### Crystals that contain hafnium: volume per atom, maximum atomic spin moment and band gap on the k-point mesh

Calculations with PBE+U, performed in VASP, provide the volume per atom, maximum atomic spin moment and band gap on the k-point mesh of the 16 crystals that contain hafnium tabulated below. Gaps under 0.1 eV are given as zero.

```
crystal      structure  volume per atom (Å³)  max. spin moment of an atom (μB)  gap on the k-point mesh (eV)
SrHfNi2O6         R-3c                 14.07                              1.45                          0.00
La3HfNi5O14       P321                 13.42                              2.09                          1.43
HfZnCoO4        P4_322                 11.96                              2.70                          2.49
Ca5HfMn4O15       R-3m                 11.36                              2.94                          1.08
NaHfCrO4        Pmc2_1                 11.57                              2.96                          2.85
Y4Hf3MnO14        R-3m                 12.72                              3.15                          1.95
Hf9MnO20          C2/m                 12.40                              3.19                          0.76
HfTlFeF7          Cmcm                 15.36                              3.80                          4.15
La3HfFe5O14       P321                 13.88                              4.23                          2.94
La3HfMn5O14       P321                 14.12                              4.25                          0.00
Hf2MnTl2F14       C2/m                 16.51                              4.69                          0.21
HfMnCu2F8          I-4                 12.49                              4.70                          0.43
EuHfCu7           C2/m                 15.25                              6.71                          0.00
Ba4EuHf4S13     I4/mmm                 25.72                              6.74                          0.61
Eu3Hf2S7          Cccm                 25.22                              6.74                          0.40
GdHf2Al2      P4_2/mnm                 21.60                              7.06                          0.00
```

The crystals GdHf2Al2 and SrHfNi2O6 mark the two ends of the range in maximum atomic spin moment, with 7.06 μB and 1.45 μB, respectively. As a rule, though not without exceptions, a larger volume per atom is accompanied by a larger maximum atomic spin moment. The trend does not hold for all pairs. The volume per atom of SrHfNi2O6 is larger than that of Hf9MnO20 (14.07 Å³ against 12.40 Å³), but its maximum atomic spin moment is smaller (1.45 μB against 3.19 μB). The crystals SrHfNi2O6 and La3HfMn5O14 have nearly the same volume per atom (14.07 Å³ and 14.12 Å³) but clearly different values of maximum atomic spin moment (1.45 μB and 4.25 μB). A comparison of group means shows that the 3 crystals that contain europium average 6.73 μB in maximum atomic spin moment, and the others 3.63 μB.